## Computed substitution energy and change in volume per atom for arsenic-doped crystals

The table below lists the substitution energy and change in volume per atom of 11 arsenic-doped crystals, all calculated with rVV10 in the unnamed code.

```
crystal     crystal structure                      defect  substitution energy (eV)  change in volume (%)
ZrTiSe4                  P2/m  As-doped, cell of 24 atoms                       1.6                 -0.90
HfTiSe2S2                P3m1  As-doped, cell of 24 atoms                       2.5                 -0.85
HfSnSeS3                 P3m1  As-doped, cell of 24 atoms                       2.1                 -0.53
W3MoTe4Se4                 Pm  As-doped, cell of 24 atoms                       0.5                 -3.20
Ti3WTe8                 P-6m2  As-doped, cell of 48 atoms                       0.5                  1.02
WMoS4                   P-6m2  As-doped, cell of 24 atoms                       2.1                  0.26
WMo3S8                  P-6m2  As-doped, cell of 36 atoms                       2.2                  0.35
NbWSe4                  P-6m2  As-doped, cell of 24 atoms                       1.6                 -0.20
Sb2Te2Se                 R-3m  As-doped, cell of 65 atoms                       1.1                 -0.38
GaTlSeS                 P-6m2  As-doped, cell of 32 atoms                       1.2                  0.19
W2Mo2TeS7                P3m1  As-doped, cell of 36 atoms                       2.0                  0.34
```

Of all the crystals here, As-doped Ti3WTe8 has the largest change in volume per atom, at 1.02 %, and As-doped W3MoTe4Se4 the smallest change in volume per atom, at -3.20 %. Plotting the substitution energy against the change in volume per atom for these crystals would give a scatter with no clear trend. Averaged over the 7 crystals that contain selenium, the change in volume per atom is -0.84 %. For the others, it is 0.49 %. These energies are for neutral defects, with atoms exchanged against the pure elements.